## Band gap, ionisation energy, electron affinity and mean nearest-neighbour distance for a set of films that contain magnesium

We consider here 7 films that contain magnesium, whose band gap, ionisation energy, electron affinity and mean nearest-neighbour distance were computed with LDA in VASP and are listed in the table that follows.

| crystal | crystal structure | film | band gap (eV) | ionisation energy (eV) | electron affinity (eV) | mean nearest-neighbour distance (Å) |
|---|---|---|---|---|---|---|
| MgHgS2(11-20) | R3m | 6.1 Å | 1.75 | 6.04 | 4.29 | 2.398 |
| MgSe(001) | rock salt | 10.9 Å | 1.95 | 5.54 | 3.59 | 2.645 |
| MgZn2SeS2(010) | – | 12 Å, Se at the surface | 2.12 | 5.80 | 3.69 | 2.314 |
| Mg4Se3S(11-20) | R3m | 10.3 Å | 2.73 | 6.36 | 3.63 | 2.460 |
| MgS(10-10) | P6_3mc | 6.9 Å | 3.00 | 6.39 | 3.39 | 2.354 |
| MgO(001) | – | 8 Å, O at the surface | 3.72 | 5.52 | 1.79 | 2.074 |
| MgF2(001) | rutile | 7.5 Å | 5.99 | 7.99 | 2.01 | 1.893 |

The electron affinity ranges from 1.79 eV for MgO(001) to 4.29 eV for MgHgS2(11-20). There is a general tendency for the band gap to be smaller in those crystals whose electron affinity is larger. The tendency does not hold for MgZn2SeS2(010) and MgSe(001). Although the electron affinity of MgZn2SeS2(010) is larger (3.69 eV as against 3.59 eV), its band gap of 2.12 eV is larger than the 1.95 eV of MgSe(001). For the other crystals the mean electron affinity is 2.46 eV, while for the 4 that contain sulfur it is 3.75 eV.